Densities of states near the Fermi level of crystals of two elements: calculated values

Below, 11 crystals of two elements are listed together with their densities of states near the Fermi level, which were obtained from revTPSS calculations in VASP 6.6.1. All calculations were performed on structures previously relaxed with PBE. The mean atomic mass is included for reference and follows from the formula rather than from the calculations.

| crystal | structure | mean atomic mass (u) | DOS within 0.2 eV of the Fermi level (states/eV per atom) |
|---|---|---|---|
| SiC | Imm2 | 20 | 0.135 |
| Si7C3 | R3m | 23 | 0.210 |
| Al7Cu | R-3m | 32 | 0.372 |
| TaO2 | rutile | 71 | 0.418 |
| ZrH2 | I4_1/amd | 31 | 0.482 |
| NiAs | NiAs type | 67 | 0.576 |
| Fe5Ni | P-3m1 | 56 | 0.955 |
| FeCo | R-3m | 57 | 0.972 |
| Co5Ru3 | Pmm2 | 75 | 1.118 |
| Rh3Ge | Cu3Au type | 95 | 1.201 |
| ErBi | rock salt | 188 | 8.482 |

The lowest density of states near the Fermi level was calculated for SiC and the highest for ErBi, with values of 0.135 states/eV per atom and 8.482 states/eV per atom respectively. Crystals with a higher mean atomic mass tend to have a higher density of states near the Fermi level as well. One exception is given by TaO2, whose mean atomic mass (71 u) is higher than that of Fe5Ni (56 u) while its density of states near the Fermi level (0.418 states/eV per atom) is lower than that of Fe5Ni (0.955 states/eV per atom).